## Substitution energy, density of states near the Fermi level, distance to the site's neighbours and change in volume per atom of tantalum-doped crystals that contain carbon

For 14 tantalum-doped crystals that contain carbon, substitution energy, density of states near the Fermi level, distance to the site's neighbours and change in volume per atom were calculated with PBEsol using the unnamed plane-wave code and are tabulated below.

| crystal | crystal structure | defect | substitution energy (eV) | DOS within 0.4 eV of the Fermi level (states/eV per atom) | mean distance to neighbours (Å) | change in volume (%) |
|---|---|---|---|---|---|---|
| TiC | rock salt | Ta-doped, cell of 32 atoms | -0.1 | 0.17 | 2.1679 | 0.8 |
| WMo3C4 | Imm2 | Ta-doped, cell of 32 atoms | -0.1 | 0.24 | 2.2170 | 0.6 |
| TiAl2W3C2 | P3m1 | Ta-doped, cell of 32 atoms | -1.1 | 0.44 | 2.1408 | 0.4 |
| Ti3AlC | Pm-3m | Ta-doped, cell of 40 atoms | 0.7 | 0.68 | 2.1258 | 0.3 |
| Ti3VAl2C2 | P3m1 | Ta-doped, cell of 32 atoms | 0.3 | 0.44 | 2.1246 | 0.3 |
| Ti8C5 | R-3m | Ta-doped, cell of 26 atoms | 0.2 | 0.46 | 2.1270 | 0.3 |
| Nb2WCN2 | Amm2 | Ta-doped, cell of 30 atoms | 0.0 | 0.17 | 2.2150 | 0.0 |
| Hf5NbC6 | P-3m1 | Ta-doped, cell of 48 atoms | -0.2 | 0.21 | 2.2435 | 0.0 |
| HfNbCN | R3m | Ta-doped, cell of 28 atoms | -0.1 | 0.31 | 2.2100 | 0.0 |
| Zr3NbC2N2 | R-3m | Ta-doped, cell of 32 atoms | -0.2 | 0.30 | 2.2374 | -0.1 |
| Zr2NbC2N | P-3m1 | Ta-doped, cell of 24 atoms | -0.2 | 0.27 | 2.2424 | -0.1 |
| Hf4WC5 | R-3m | Ta-doped, cell of 30 atoms | 0.6 | 0.20 | 2.2463 | -0.6 |
| Hf2CO | R-3m | Ta-doped, cell of 28 atoms | 1.3 | 0.28 | 2.2655 | -0.6 |
| Sc2C | CdI2 type | Ta-doped, cell of 27 atoms | 0.1 | 0.83 | 2.0913 | -2.1 |

Mean density of states near the Fermi level: 0.52 states/eV per atom for the 3 crystals that contain aluminium, 0.31 states/eV per atom for the rest. On the whole, the density of states near the Fermi level is lower where the distance to the site's neighbours is larger. Ta-doped Hf2CO is an exception: its distance to the site's neighbours is larger than that of Ta-doped TiC (2.2655 Å against 2.1679 Å), yet its density of states near the Fermi level is higher (0.28 states/eV per atom against 0.17 states/eV per atom). Likewise, Ta-doped Zr2NbC2N has a larger distance to the site's neighbours than Ta-doped Nb2WCN2 (2.2424 Å against 2.2150 Å), and its density of states near the Fermi level (0.27 states/eV per atom) is nonetheless higher than that of Ta-doped Nb2WCN2 (0.17 states/eV per atom). The energies given are for neutral defects, taking the pure elements as the source and sink of atoms.